Calculated volume per atom and minimum direct gap of crystals of space group P3m1

This table collects our PBEsol results for the volume per atom and minimum direct gap of 13 crystals of space group P3m1. We run all calculations in Quantum ESPRESSO.

| crystal | volume per atom (Å³) | minimum direct gap (eV) |
|---|---|---|
| Ba3SrTaNbO9 | 15.4 | 3.251 |
| Al5Ga5C6N2 | 11.7 | 1.007 |
| CdPbS2 | 29.1 | 1.796 |
| MgGeSnS3 | 20.3 | 0.295 |
| Si3Ge | 20.6 | 0.630 |
| Be3Cd3SeS5 | 19.7 | 1.583 |
| AlGa7P8 | 20.1 | 1.339 |
| Ga4As3P | 22.0 | 0.628 |
| Mg5CdSe6 | 26.5 | 1.718 |
| MgZn2Te3 | 29.6 | 1.323 |
| Al2BP3 | 17.4 | 1.219 |
| Al3Sb2P | 26.0 | 0.264 |
| Ca2AsCl | 29.0 | 1.722 |

The volume per atom ranges from 11.7 Å³ for Al5Ga5C6N2 to 29.6 Å³ for MgZn2Te3. No clear tendency connects volume per atom and minimum direct gap in the table.